Calculated surface energy and work function for films with (010) faces

This table collects calculated surface energy and work function for 12 films with (010) faces. The calculations used PBE and were carried out in SIESTA 5.4.2.

```
crystal        crystal structure    film  surface energy (J/m²)  work function (eV)
CdAg2Sn(010)              P2_1/m   4.8 Å                   0.63                 4.0
CoAs(010)                   Pnma   3.5 Å                   0.68                 4.9
Ga(010)                     Cmce   7.8 Å                   0.76                 4.1
PtGe2(010)                  Pnnm   9.4 Å                   1.14                 4.5
HfTiN2(010)                 Pmmn   6.6 Å                   1.43                 2.3
Al5NiCu4(010)                 Cm   4.1 Å                   1.52                 4.3
NiSi(010)                   Pnma   6.8 Å                   1.98                 4.6
Zr2NiPt(010)              P2_1/m   6.3 Å                   2.04                 3.3
AgW2(010)                   Fmmm  11.1 Å                   2.16                 4.5
FeNi(010)                   Cmmm   5.4 Å                   2.63                 4.3
NiIrSi2(010)              Pmc2_1   6.0 Å                   2.81                 4.5
Ta2WCN2(010)                Amm2  18.4 Å                   3.30                 4.1
```

The surface energy and the work function show no clear relation in this table. The work function ranges from 2.3 eV for HfTiN2(010) to 4.9 eV for CoAs(010).